# Computed mean nearest-neighbour distance, net spin moment per atom and formation energy for crystals that contain cobalt

For 7 crystals that contain cobalt, the following table gives the mean nearest-neighbour distance, net spin moment per atom and formation energy as calculated with OFR2 in VASP. Unlike the other columns, the mean atomic mass needs no calculation: it comes straight from the formula.

```
crystal  structure  mean nearest-neighbour distance (Å)  net moment per atom (μB)  mean atomic mass (u)  formation energy (eV/atom)
Co7Pt        Fm-3m                                 2.50                     1.509                  76.0                        0.01
FeCo     CsCl type                                 2.43                     2.276                  57.4                       -0.10
MnCo2Pb    Heusler                                 2.60                     1.287                  95.0                        0.19
CoPt7        Fm-3m                                 2.75                     0.450                 178.1                       -0.04
MnInCo2    Heusler                                 2.55                     1.124                  71.9                        0.01
MnCo2Sn    Heusler                                 2.56                     1.258                  72.9                       -0.16
MnFe2Co     P4/mmm                                 2.42                     1.938                  56.4                        0.01
```

As a rule of thumb, the mean nearest-neighbour distance tends to be smaller where the net spin moment per atom is larger. There are exceptions. Not every crystal fits, though. MnCo2Pb has a larger net spin moment per atom than MnInCo2 (1.287 μB against 1.124 μB), yet a larger mean nearest-neighbour distance (2.60 Å against 2.55 Å). No crystal here goes above the net spin moment per atom of FeCo, which is 2.276 μB, or below that of CoPt7, which is 0.450 μB.